Calculation setup: PBEsol, code VASP. The table gives volume per atom and density for 10 crystals of four elements.

| crystal | structure | volume per atom (Å³) | density (g/cm³) |
|---|---|---|---|
| Al6Sb3AsP2 | Cm | 25.1 | 3.7 |
| Mg3Zn4HgS8 | R3m | 21.2 | 3.9 |
| In4AsP2N | R3m | 23.4 | 5.4 |
| Cu2HgGeS4 | I-42m | 19.5 | 5.6 |
| Cs2AuAsF6 | Fm-3m | 18.4 | 5.9 |
| Zr2SiPbO8 | I-4m2 | 12.4 | 6.1 |
| TiAl3WSn | Fdd2 | 19.2 | 6.2 |
| Pd4TeSe4S3 | P1 | 20.9 | 6.4 |
| TaNbCN | P321 | 11.6 | 10.7 |
| Zr2Hf3CN4 | Immm | 11.7 | 11.2 |

As volume per atom goes up, density mostly goes down: entries with a larger volume per atom usually show a lower density. Compare Pd4TeSe4S3 with Cs2AuAsF6: volume per atom 20.9 Å³ against 18.4 Å³, so Pd4TeSe4S3 has the larger volume per atom. Its density, 6.4 g/cm³, is still higher than the 5.9 g/cm³ of Cs2AuAsF6. Pd4TeSe4S3 is denser than Cs2AuAsF6 because its atoms are heavier on average, 80.45 u against 65.17 u. Its volume per atom is larger, but density is mean atomic mass over volume per atom, and here the mass ratio is the bigger factor. 3 of the crystals contain arsenic. Their mean volume per atom is 22.3 Å³, compared with 16.6 Å³ for the rest. The volume per atom of Al6Sb3AsP2 is the largest in the set (25.1 Å³), and that of TaNbCN is the smallest (11.6 Å³).